Computed minimum direct gap and ionisation energy of selected films that contain oxygen

The table below gives the minimum direct gap and ionisation energy of 11 films that contain oxygen. All values were calculated with HSEsol in the unnamed plane-wave code. Structural relaxation was done beforehand, with r2SCAN.

| crystal | crystal structure | film | minimum direct gap (eV) | ionisation energy (eV) |
|---|---|---|---|---|
| ThSiO4(110) | I4_1/amd | 10.1 Å | 5.8 | 8.104 |
| MgTiO3(0001) | R-3 | 9.2 Å | 5.4 | 6.835 |
| TiZnO3(0001) | R-3 | 13.8 Å | 4.9 | 7.417 |
| NaIO4(001) | I4_1/a | 8.5 Å | 4.2 | 9.601 |
| LiNbO3(001) | C2/c | 19.6 Å | 4.1 | 7.229 |
| TaVO5(010) | P2_1/m | 3.7 Å | 3.4 | 8.007 |
| Mg3Zn2CdO6(10-10) | P31m | 14.9 Å | 3.1 | 6.863 |
| CdO(001) | P4_2/mnm | 7.2 Å | 1.8 | 6.596 |
| Cs2O(11-20) | R-3m | 10.3 Å | 1.8 | 2.776 |
| MgZnO2(010) | C2/m | 4.5 Å | 1.6 | 5.263 |
| MgZn4O5(100) | C2/m | 8.7 Å | 0.8 | 5.517 |

The highest ionisation energy in the table belongs to NaIO4(001), at 9.601 eV. The lowest belongs to Cs2O(11-20), at 2.776 eV. There is a tendency for the ionisation energy to be higher when the minimum direct gap is larger. One exception is MgTiO3(0001). Its minimum direct gap is larger than that of TaVO5(010) (5.4 eV against 3.4 eV), and still its ionisation energy, at 6.835 eV, is lower than that of TaVO5(010), at 8.007 eV.